For 14 phosphorus-doped crystals that contain germanium, we calculated the change in volume per atom and distance to the site's neighbours with PBE, using GPAW, and the results are collected in the table below.

```
crystal    crystal structure                                                                defect  change in volume (%)  mean distance to neighbours (Å)
Si2Ge3Pb                P3m1  P-doped, +0.75% biaxial strain in the (0001) plane, cell of 24 atoms                  -0.5                           2.5368
SiGe6Sn                 P3m1                                             P-doped, cell of 32 atoms                   0.1                           2.5013
Si5Ge6Sn                Pmm2                                             P-doped, cell of 24 atoms                  -0.5                           2.4790
SiGe3                  P-3m1                                             P-doped, cell of 32 atoms                   0.4                           2.4674
Si3Ge                    R3m   P-doped, +4.5% biaxial strain in the (0001) plane, cell of 28 atoms                  -0.9                           2.4635
Si3Ge5                  P3m1                                             P-doped, cell of 32 atoms                   0.2                           2.4551
SiGe2                   Cmcm                                             P-doped, cell of 24 atoms                   0.3                           2.4284
ZnGeAs2                I-42d                                             P-doped, cell of 32 atoms                  -0.9                           2.3978
Si6GeSn                P-42m                                             P-doped, cell of 32 atoms                  -1.1                           2.3761
Si5Ge3                  P3m1     P-doped, −3% biaxial strain in the (0001) plane, cell of 32 atoms                  -0.2                           2.3726
Si13Ge3                   Cm                                             P-doped, cell of 32 atoms                  -0.7                           2.3718
SiGe5C2                P-42m                                             P-doped, cell of 32 atoms                  -0.5                           2.3671
Si4GeSnC4               P3m1                                             P-doped, cell of 30 atoms                   4.2                           2.2680
Si4GeC3                I-42m                                             P-doped, cell of 32 atoms                   3.1                           2.2604
```

Of all the entries, P-doped Si2Ge3Pb reaches the largest distance to the site's neighbours, 2.5368 Å, whereas P-doped Si4GeC3 shows the smallest, 2.2604 Å. Sorting the crystals by distance to the site's neighbours brings no visible order to their change in volume per atom. The mean distance to the site's neighbours is 2.2985 Å among the 3 crystals that contain carbon and 2.4409 Å among the rest.